The table lists transverse speed of sound and volume per atom for 7 crystals that contain antimony, calculated at the optB88-vdW level with SIESTA 5.4.2.

```
crystal      structure  transverse speed of sound (km/s)  volume per atom (Å³)
K2SrSb2O7       I4/mmm                             3.268                14.943
InBSbP             R3m                             2.897                22.783
GaInSbP            R3m                             2.414                28.529
AlSb       zinc blende                             2.673                30.648
GaInSb2          P-4m2                             1.992                33.504
In4Sb3P          P-43m                             1.954                34.005
InSb       zinc blende                             1.840                36.842
```

- As a rule, though not strictly, the volume per atom falls as the transverse speed of sound rises in this table.
- The tendency does not hold for AlSb and GaInSbP. With a higher transverse speed of sound (2.673 km/s against 2.414 km/s), AlSb still has a larger volume per atom (30.648 Å³ against 28.529 Å³).
- The transverse speed of sound ranges from 1.840 km/s for InSb to 3.268 km/s for K2SrSb2O7.